For 16 crystals of space group C2/c, the density and band gap were calculated with PBE, using the unnamed plane-wave code. The results are given in the following table.

\begin{tabular}{lrr}
\hline
crystal & density (g/cm³) & band gap (eV) \\
\hline
Hf4Ta2In5 & 11.433 & 0.000 \\
AgBiO2 & 8.805 & 1.175 \\
Li2WO3 & 7.764 & 0.000 \\
LaTaO4 & 7.534 & 4.147 \\
YTaO4 & 7.367 & 4.133 \\
ScTaO4 & 7.093 & 3.777 \\
ScGaInN3 & 6.529 & 1.508 \\
TaAgO3 & 6.482 & 2.053 \\
GaAuS3 & 5.710 & 0.399 \\
Li2PdO2 & 4.657 & 0.000 \\
KFeTe2 & 4.299 & 0.266 \\
BaS2 & 3.722 & 1.548 \\
Na2LiAgO2 & 3.490 & 1.663 \\
Mg3Al2N4 & 3.044 & 2.669 \\
CaAl4O7 & 2.816 & 4.008 \\
SrCa2 & 2.012 & 0.000 \\
\hline
\end{tabular}

A plot of the density against the band gap for these crystals would show no clear trend. The band gap grows at each step of the series ScTaO4 3.777 eV, YTaO4 4.133 eV, LaTaO4 4.147 eV, in which one element descends its group.